**Density of states near the Fermi level, mean nearest-neighbour distance and surface energy across films with (001) faces that contain niobium**

What follows is a table of 15 films with (001) faces that contain niobium. The density of states near the Fermi level, mean nearest-neighbour distance and surface energy in it were calculated at the PBEsol level with the unnamed code.

| crystal | crystal structure | film | DOS within 0.2 eV of the Fermi level (states/eV per atom) | mean nearest-neighbour distance (Å) | surface energy (J/m²) |
|---|---|---|---|---|---|
| Nb2Cu3O8(001) | P-1 | 11.5 Å | 0.19 | 1.88 | 0.92 |
| NbB(001) | Cmcm | 9.5 Å | 0.30 | 2.06 | 3.56 |
| Ta2NbC3(001) | Immm | 18.9 Å | 0.37 | 2.19 | 3.69 |
| NbVSe4(001) | P2_1/c | 8.6 Å | 0.46 | 2.39 | 0.68 |
| Ta4NbC4(001) | I4/m | 4.4 Å | 0.50 | 2.14 | 2.28 |
| NbPSe(001) | Immm | 18.6 Å | 0.51 | 2.51 | 1.20 |
| Nb4O5(001) | P4_2/nmc | 4.8 Å | 0.54 | 2.01 | 2.20 |
| Ta2NbSi2Ge4(001) | C222 | 20.0 Å | 0.58 | 2.61 | 2.05 |
| NbMnSi2(001) | P2_1 | 9.5 Å | 0.67 | 2.38 | 2.29 |
| Nb2Mo3(001) | C2/m | 13.7 Å | 0.78 | 2.65 | 3.17 |
| NbNi4P2(001) | P4_2/mnm | 3.5 Å | 0.86 | 2.29 | 2.28 |
| Nb2VSi6(001) | C222 | 6.5 Å | 0.96 | 2.53 | 2.42 |
| NbPt8(001) | I4/mmm | 5.9 Å | 0.97 | 2.70 | 2.49 |
| Nb(001) | bcc | 14.7 Å | 1.16 | 2.78 | 2.63 |
| Nb2W(001) | I4/mmm | 9.7 Å | 1.32 | 2.73 | 2.84 |

As a rough rule, crystals with a higher density of states near the Fermi level here also tend to have a larger mean nearest-neighbour distance, though not in every case. For Nb4O5(001) and Ta2NbC3(001), the density of states near the Fermi level is 0.54 states/eV per atom and 0.37 states/eV per atom, and the mean nearest-neighbour distance is 2.01 Å and 2.19 Å. Here the crystal with the higher density of states near the Fermi level has the smaller mean nearest-neighbour distance, against the tendency. Of all the entries, Nb2Cu3O8(001) has the smallest mean nearest-neighbour distance (1.88 Å), while Nb(001) has the largest (2.78 Å).